**Table of Debye temperature, minimum optical phonon frequency and mean nearest-neighbour distance for crystals of space group R3c**

Below are calculated values of Debye temperature, minimum optical phonon frequency and mean nearest-neighbour distance for 11 crystals of space group R3c. All calculations used SevenNet-l3i5 in SevenNet.

| crystal | elastic Debye temperature (K) | min. optical phonon at Γ (cm⁻¹) | mean nearest-neighbour distance (Å) |
|---|---|---|---|
| ScAlO3 | 756.3 | 228.4 | 1.93 |
| TiAlO3 | 682.1 | 204.3 | 1.91 |
| AlInO3 | 592.5 | 145.2 | 1.95 |
| ZrNiO3 | 493.2 | 145.8 | 2.07 |
| ScInO3 | 492.0 | 134.1 | 2.10 |
| NiSnO3 | 476.1 | 139.2 | 2.05 |
| ZrZnO3 | 469.0 | 60.3 | 2.03 |
| InFeO3 | 461.5 | 123.3 | 2.03 |
| HfZnO3 | 433.7 | 44.3 | 2.00 |
| HfNiO3 | 433.5 | 127.3 | 2.05 |
| Na3AsSe3 | 151.0 | 42.1 | 2.66 |

Sorting by Debye temperature shows a tendency: a higher Debye temperature is usually paired with a higher minimum optical phonon frequency. ZrZnO3 departs from the tendency relative to HfNiO3: a higher Debye temperature (469.0 K against 433.5 K) with a lower minimum optical phonon frequency (60.3 cm⁻¹ against 127.3 cm⁻¹). The Debye temperature of HfZnO3, 433.7 K, is close to that of HfNiO3, 433.5 K. Their minimum optical phonon frequencies differ clearly: 44.3 cm⁻¹ against 127.3 cm⁻¹. Averaged over the 3 crystals that contain aluminium, the Debye temperature is 677.0 K. Over the remaining crystals it is 426.2 K. The Debye temperature is highest for ScAlO3, at 756.3 K, and lowest for Na3AsSe3, at 151.0 K.